The numbers below are calculated, not measured: longitudinal speed of sound and density for 7 crystals of space group Cm, obtained with PBEsol in VASP 6.6.1.

| crystal | longitudinal speed of sound (km/s) | density (g/cm³) |
|---|---|---|
| Ga4InP5 | 5.77 | 4.3 |
| Ca2Mg3CdSb4 | 4.18 | 4.5 |
| CaMg2CdO4 | 6.00 | 3.9 |
| Zn3CdO4 | 5.32 | 6.0 |
| Mg4Te3Se | 3.83 | 3.7 |
| B2PN | 12.41 | 3.2 |
| Mg6Te5Se | 3.82 | 3.7 |

If you sort by density, Zn3CdO4 comes out on top with 6.0 g/cm³ and B2PN at the bottom with 3.2 g/cm³. For these crystals, knowing the density doesn't tell you much about the longitudinal speed of sound. Among the 3 crystals that contain cadmium, the mean density is 4.8 g/cm³. The remaining crystals give 3.7 g/cm³.